We calculated the densities of states near the Fermi level of 6 crystals that contain iron with LDA, running the calculations in FLEUR. The table gathers the results. The geometry of each crystal comes from an earlier relaxation with PBE+D3(BJ), a separate method. The mean atomic mass was not calculated in the usual sense. You can get it from the formula alone.

```
crystal             mean atomic mass (u)  DOS within 0.2 eV of the Fermi level (states/eV per atom)
FeSe2 (CdI2 type)                     71                                                        1.1
FeSe2 (P6_3/mmc)                      71                                                        0.7
NbFeAs2Cl2 (P-6m2)                    62                                                        0.6
NbFeS4 (P-6m2)                        46                                                        0.7
FeS (P4/nmm)                          44                                                        0.5
FeNiO4 (R-3m)                         30                                                        0.5
```

There is a tendency here, though not a strict law. A higher mean atomic mass generally goes with a higher density of states near the Fermi level. NbFeAs2Cl2 and NbFeS4 run against this tendency. NbFeAs2Cl2 has the higher mean atomic mass of the two (62 u and 46 u), while its density of states near the Fermi level is lower (0.6 states/eV per atom and 0.7 states/eV per atom).